**Summary of formation energy, density, volume per atom and maximum atomic spin moment in crystals that contain chromium**

Below are 12 crystals that contain chromium with their formation energy, density, volume per atom and maximum atomic spin moment, all computed at the PBEsol level using VASP.

```
crystal,formation energy (eV/atom),density (g/cm³),volume per atom (Å³),max. spin moment of an atom (μB)
Cr2AlCuTe6 (R3),-0.1464,6.8,23.6,2.8
MnCrNi2As2 (Pmm2),-0.1784,8.1,12.7,2.5
HfCrSb2 (P-3m1),-0.1941,9.1,21.7,2.7
CrGe2SeS2 (Immm),-0.2535,5.1,18.5,3.5
Cr2CuTe2S2 (Cm),-0.3690,5.9,19.7,2.8
MnCr2S4 (C2/m),-0.6979,4.3,15.7,3.6
CrPtO2 (R-3m),-1.3629,10.5,11.0,2.8
CrNiBi2O6 (R3),-1.3651,9.0,11.6,2.2
Cr2NClF2 (Pmmm),-1.3969,4.4,12.1,2.2
Li2Cr3TeO8 (R-3m),-1.8515,4.7,10.8,2.7
LiCrO2 (R-3m),-2.1082,4.3,8.7,2.8
CrSiO4 (Cmmm),-2.3568,4.6,8.6,2.0
```

Broadly, a larger volume per atom goes with a higher formation energy in this set. Cr2CuTe2S2 runs against this trend: its volume per atom is larger than that of MnCrNi2As2 (19.7 Å³ against 12.7 Å³), yet its formation energy, at -0.3690 eV/atom, is lower than the -0.1784 eV/atom of MnCrNi2As2. Averaged over the 5 entries that contain oxygen, the volume per atom is 10.1 Å³. For the rest it is 17.7 Å³. In this set, the volume per atom is largest for Cr2AlCuTe6 (23.6 Å³) and smallest for CrSiO4 (8.6 Å³).

Whether every one of these crystals can actually be made is not settled by such calculations. Some of them exist only on paper.